**Films with (110) faces: mean nearest-neighbour distance and density of states near the Fermi level**

In this example we look at 10 films with (110) faces. For each of them the table gives the mean nearest-neighbour distance and density of states near the Fermi level, all calculated with PBEsol using the unnamed code.

| crystal | crystal structure | film | mean nearest-neighbour distance (Å) | DOS within 0.2 eV of the Fermi level (states/eV per atom) |
|---|---|---|---|---|
| Th(110) | fcc | 10.5 Å | 3.4090 | 1.81 |
| NiW(110) | – | 9 Å, W at the surface | 2.5449 | 0.90 |
| Ta2CoRu(110) | P4/mmm | 6.4 Å | 2.5944 | 0.82 |
| Nb2Mo3(110) | C2/m | 12.7 Å | 2.6628 | 0.78 |
| MoSiGe(110) | I4mm | 6.9 Å | 2.5628 | 0.71 |
| In2Ir(110) | antifluorite | 4.5 Å | 2.6392 | 0.60 |
| Al2NiCu(110) | P4/mmm | 8.2 Å | 2.4597 | 0.41 |
| MgGa5Pt6(110) | – | 10 Å, Mg at the surface | 2.5191 | 0.37 |
| ZrHfN2(110) | P4/mmm | 11.3 Å | 2.2182 | 0.32 |
| NiSi2(110) | fluorite | 15.2 Å | 2.2983 | 0.28 |

There is a clear trend between the density of states near the Fermi level and the mean nearest-neighbour distance. On the whole, the crystals with a higher density of states near the Fermi level also show a larger mean nearest-neighbour distance. Not every pair follows the trend, however. NiW(110) has a higher density of states near the Fermi level than In2Ir(110), with 0.90 states/eV per atom compared with 0.60 states/eV per atom, but its mean nearest-neighbour distance of 2.5449 Å is smaller than the 2.6392 Å of In2Ir(110).